# Table of surface energy and mean nearest-neighbour distance for films with (100) faces

I ran MACE-MPA-0 calculations in MACE 0.3.16 on 7 films with (100) faces to get their surface energy and mean nearest-neighbour distance. The table gives the results.

| crystal | crystal structure | film | surface energy (J/m²) | mean nearest-neighbour distance (Å) |
|---|---|---|---|---|
| Mn2AlSb(100) | P2_1 | 14.8 Å | 0.816 | 2.561 |
| TiCrSi2(100) | Imm2 | 5.9 Å | 1.923 | 2.451 |
| CaCoNiAs2(100) | I-4m2 | 4.0 Å | 0.821 | 2.402 |
| CaLaAlO4(100) | I4mm | 3.7 Å | 1.028 | 2.048 |
| Li3AlGa2O6(100) | C2/m | 12.6 Å | 1.751 | 1.898 |
| TiWO5(100) | Pmn2_1 | 3.8 Å | 0.433 | 1.816 |
| SiO2(100) | rutile | 10.5 Å | 0.964 | 1.756 |

Knowing the surface energy of a crystal in this table tells me little about its mean nearest-neighbour distance. The largest mean nearest-neighbour distance here belongs to Mn2AlSb(100), at 2.561 Å. At the other end is SiO2(100), with 1.756 Å.